The calculations covered 10 films that contain titanium. They were done in CP2K 2026.2 with PBE. The table records the electron affinity, ionisation energy and minimum direct gap for each. A prior relaxation with PBEsol supplied the crystal structures.

```
crystal,crystal structure,film,electron affinity (eV),ionisation energy (eV),minimum direct gap (eV)
TiO2(100),rutile,6.9 Å,5.68,7.77,2.09
TiSnSe4(110),Imma,7.8 Å,5.40,5.68,0.28
ZrTiS4(010),P2_1/m,3.7 Å,5.04,6.43,1.48
TiAg4S4(100),I-42m,8.8 Å,4.75,5.32,0.68
HfTiO4(100),P2_1,4.9 Å,4.62,7.37,2.81
TiSnO4(100),I-4m2,7.7 Å,4.46,7.10,3.00
TiSiC2(11-20),P6_3mc,6.4 Å,3.64,4.49,0.88
CsRbTiF6(11-20),P3m1,9.1 Å,3.43,7.86,4.43
SrTiO3(100),I4/mcm,5.5 Å,2.30,5.48,3.18
BaSrTiO4(100),I4mm,3.9 Å,1.12,3.97,2.96
```

We saw a tendency in the table. Where the electron affinity was larger, the minimum direct gap was mostly smaller. The tendency failed for TiO2(100) and TiAg4S4(100). TiO2(100) had a larger electron affinity (5.68 eV against 4.75 eV). But its minimum direct gap of 2.09 eV was larger than the 0.68 eV of TiAg4S4(100). The 5 crystals that contain oxygen had a mean minimum direct gap of 2.81 eV. The others averaged 1.55 eV.